Computed values of net spin moments per atom for crystals of four elements

Calculated values of the net spin moments per atom are given below for 13 crystals of four elements. They were obtained with LDA (VWN), using FLEUR. The geometries had been obtained in advance by relaxation with PBE+D3(BJ). The mean atomic mass given in the table is not a result of the calculations but follows directly from the formula.

```
crystal	mean atomic mass (u)	net moment per atom (μB)
ReWTe2Se2 (P-6m2)	131	0.000
MnBi2Te2Se2 (R-3m)	127	0.714
CeBiSe2Cl2 (P4mm)	96	0.143
Pt3ReSe2S6 (P2/m)	93	0.057
ReWSeS3 (P3m1)	91	0.069
VPtSe2S2 (P-3m1)	78	0.206
VPtSe2S2 (P2/m)	78	0.193
CrWAs2Cl2 (P-6m2)	76	0.001
HfVSe2S2 (P-3m1)	75	0.180
Ti2VSnSe8 (P-3m1)	75	0.086
VSnSe2S2 (P3m1)	65	0.171
NbVTeS3 (P3m1)	61	0.106
VAlSe2S2 (Pm)	50	0.000
```

The mean atomic mass and the net spin moment per atom do not appear to be related in any clear way for the crystals listed here.